We report the mean nearest-neighbour distance and formation energy of 11 crystals that contain aluminium. The values were obtained from PBEsol calculations in GPAW 26.7.0.

```
crystal	mean nearest-neighbour distance (Å)	formation energy (eV/atom)
AlIn3Sb2As2 (Fmm2)	2.5967	-0.152
LaAl2BiO6 (P4/nbm)	2.0167	-2.746
TaAlCuPt (F-43m)	2.6822	-0.400
Al9CuAgIr (P4mm)	2.7340	-0.148
TiAl3O6 (R3)	1.8864	-2.945
CsKAl2F8 (P-4m2)	1.8973	-3.212
Al8Cu3Ru (C222)	2.5204	-0.234
AlIn6Sb2As5 (Cm)	2.6112	-0.177
AlAuHg2S4 (I-42m)	2.3732	-0.411
Ba3TiAl2O8 (Cm)	1.9778	-2.833
AlIn3AsP3 (Aem2)	2.4489	-0.293
```

Al9CuAgIr shows the largest mean nearest-neighbour distance, 2.7340 Å. At the other end, TiAl3O6 has the smallest mean nearest-neighbour distance, 1.8864 Å. The formation energy mostly increases with the mean nearest-neighbour distance, so a larger mean nearest-neighbour distance usually means a higher formation energy. TaAlCuPt and AlIn3Sb2As2 run against this tendency. TaAlCuPt has the larger mean nearest-neighbour distance of the two (2.6822 Å against 2.5967 Å), yet its formation energy is lower (−0.400 eV/atom against −0.152 eV/atom).